**Computed distance to the site's neighbours and change in volume per atom of point defects in crystals that contain cobalt**

Each row is one of 12 point defects in crystals that contain cobalt. The columns hold distance to the site's neighbours and change in volume per atom. The values come from SevenNet-l3i5 calculations run in SevenNet 0.13.0.

<table>
<tr><th>crystal</th><th>crystal structure</th><th>defect</th><th>mean distance to neighbours (Å)</th><th>change in volume (%)</th></tr>
<tr><td>CoSi</td><td>P2_13</td><td>V-doped, cell of 32 atoms</td><td>2.587</td><td>1.63</td></tr>
<tr><td>Zr4Co7Si6</td><td>Im-3m</td><td>W-doped, cell of 34 atoms</td><td>2.682</td><td>-1.77</td></tr>
<tr><td>Co2Cu4Pt</td><td>R3m</td><td>25% Ag, −3.6% biaxial strain in the (0001) plane</td><td>2.663</td><td>4.52</td></tr>
<tr><td>TiCoSi</td><td>P-62m</td><td>Ga-doped, cell of 27 atoms</td><td>2.542</td><td>0.65</td></tr>
<tr><td>Co3Ru</td><td>P6_3/mmc</td><td>Fe-doped, cell of 24 atoms</td><td>2.546</td><td>-0.29</td></tr>
<tr><td>Fe2CoNiB4</td><td>Pm</td><td>25% Cu</td><td>2.202</td><td>2.02</td></tr>
<tr><td>Co3Mo</td><td>P6_3/mmc</td><td>W-doped, cell of 24 atoms</td><td>2.549</td><td>0.16</td></tr>
<tr><td>TaCo6W</td><td>P4/mmm</td><td>Nb-doped, cell of 32 atoms</td><td>2.581</td><td>0.31</td></tr>
<tr><td>CoSn2</td><td>I4/mcm</td><td>Pb-doped, cell of 24 atoms</td><td>3.236</td><td>1.39</td></tr>
<tr><td>Ti3CoRuMo</td><td>P4mm</td><td>8.33% Ta, +0.5% biaxial strain in the (001) plane</td><td>2.735</td><td>0.51</td></tr>
<tr><td>Co5Ni4Pd</td><td>P3m1</td><td>8.33% Fe</td><td>2.506</td><td>0.14</td></tr>
<tr><td>Co2NiSi6</td><td>P-3m1</td><td>16.7% As</td><td>2.375</td><td>3.20</td></tr>
</table>

The distance to the site's neighbours ranges from 2.202 Å for Fe2CoNiB4 with 25% Cu to 3.236 Å for Pb-doped CoSn2. The distances to the site's neighbours and the changes in volume per atom in this table are not clearly related.